Table of calculated band gap, Debye temperature, Young's modulus and formation energy for crystals that contain sodium

The table lists the calculated band gap, Debye temperature, Young's modulus and formation energy of 12 crystals that contain sodium. All values were obtained with PBEsol in Quantum ESPRESSO.

| crystal | structure | band gap (eV) | elastic Debye temperature (K) | Young's modulus (GPa) | formation energy (eV/atom) |
|---|---|---|---|---|---|
| NaTlO2 | R-3m | 0.6 | 319.98 | 108.10 | -1.1257 |
| NaTi2BiO6 | P4mm | 2.4 | 357.64 | 92.37 | -2.4961 |
| Na4SiGeO6 | Cm | 3.3 | 451.14 | 79.51 | -2.1136 |
| NaAg2 | cubic Laves | 0.0 | 252.58 | 72.48 | -0.0540 |
| Na2YTe2F | Cmmm | 0.8 | 243.95 | 51.67 | -1.6453 |
| NaSrP | half-Heusler | 1.6 | 287.94 | 49.18 | -0.7965 |
| NaSnAs | P6_3mc | 0.2 | 219.80 | 44.22 | -0.3130 |
| Na3Li3Br2Cl4 | C2/m | 4.8 | 298.75 | 40.45 | -1.7796 |
| NaLiTe | P4/nmm | 2.3 | 233.12 | 37.37 | -0.9849 |
| NaPF6 | Fm-3m | 7.2 | 270.37 | 24.38 | -2.7726 |
| KNaPdH4 | I-4m2 | 2.3 | 235.93 | 21.52 | -0.2757 |
| NaP3 | R-3m | 0.8 | 109.89 | 4.67 | 0.3083 |

- The Debye temperature ranges from 109.89 K for NaP3 to 451.14 K for Na4SiGeO6.
- The Young's moduli and Debye temperatures in the table are broadly correlated: crystals with a higher Young's modulus mostly show a higher Debye temperature.
- One deviation from the trend is found when NaAg2 is compared with Na3Li3Br2Cl4: with a higher Young's modulus (72.48 GPa against 40.45 GPa), NaAg2 nevertheless has a Debye temperature that is lower (252.58 K against 298.75 K).
- Among the crystals in the table, 3 contain oxygen. Their mean Debye temperature is 376.25 K, while that of the others is 239.15 K.